For this entry we calculated the band gap and effective electron mass of 6 crystals of three elements, using PBEsol+D3(BJ) as implemented in GPAW 26.7.0. We did not relax the structures again here. They come from an earlier relaxation with PBE+D3(BJ). We list the mean atomic mass for reference only, since it comes from the formula and not from the calculations.

\begin{tabular}{lrrr}
\hline
crystal & band gap (eV) & mean atomic mass (u) & electron mass (mₑ) \\
\hline
B4PN3 (Imm2) & 0.4 & 15 & 0.329 \\
Bi2SeS2 (Pm) & 0.4 & 112 & 0.176 \\
ZnSnO2 (P4mm) & 1.4 & 54 & 0.328 \\
Cd2HgCl6 (C2/m) & 2.5 & 71 & 0.417 \\
ZnCd2Cl6 (C2/m) & 3.4 & 56 & 0.361 \\
CaCdCl4 (C2/m) & 3.6 & 49 & 0.468 \\
\hline
\end{tabular}

- If you sort by band gap, you will see the effective electron mass climb along with it for most of the crystals, though not for every one.
- An exception to watch for is ZnSnO2. Its band gap of 1.4 eV is above the 0.4 eV of B4PN3, and still its effective electron mass (0.328 mₑ) is smaller than that of B4PN3 (0.329 mₑ).
- Split the table in two: the 3 crystals that contain cadmium average 0.415 mₑ in effective electron mass, and the rest average 0.278 mₑ.